### Computed bulk modulus, Young's modulus and density across crystals of space group Pmm2

For 13 crystals of space group Pmm2, the bulk modulus, Young's modulus and density shown below come from calculations with PET-OMat-S, run in UPET.

| crystal | bulk modulus (GPa) | Young's modulus (GPa) | density (g/cm³) |
|---|---|---|---|
| TaNbCoRu5 | 254 | 294.70 | 12.09 |
| NiIrSi2 | 201 | 224.42 | 9.97 |
| MnCo2Ni | 127 | 208.49 | 8.70 |
| V3Cr3Ga2 | 163 | 183.17 | 7.22 |
| FeCuAuPt | 162 | 146.86 | 14.65 |
| MnCoCu5Pd | 139 | 137.46 | 9.00 |
| Al4SbPN2 | 104 | 101.70 | 3.63 |
| Al8As7P | 69 | 101.41 | 3.45 |
| Al4SbAsP2 | 68 | 97.32 | 3.22 |
| Al2In2AsP3 | 67 | 91.98 | 3.89 |
| MnCrNi2As2 | 110 | 72.54 | 7.78 |
| Na4Fe4As3P | 42 | 69.17 | 4.50 |
| In3SbP2 | 48 | 65.71 | 4.94 |

Where the density is higher, the bulk modulus is mostly higher too. Na4Fe4As3P and Al8As7P go against this tendency. Na4Fe4As3P has the higher density (4.50 g/cm³ against 3.45 g/cm³), yet its bulk modulus is lower than that of Al8As7P: 42 GPa compared with 69 GPa. The comparison of In3SbP2 with Al4SbPN2 runs against the trend as well. Although In3SbP2 has the higher density (4.94 g/cm³ versus 3.63 g/cm³), the bulk modulus of In3SbP2, at 48 GPa, is lower than the 104 GPa found for Al4SbPN2. Looking at density alone, FeCuAuPt leads with 14.65 g/cm³, and Al4SbAsP2 trails with 3.22 g/cm³. Among the 6 crystals that contain phosphorus, the mean density is 3.94 g/cm³. For all the others it is 9.92 g/cm³.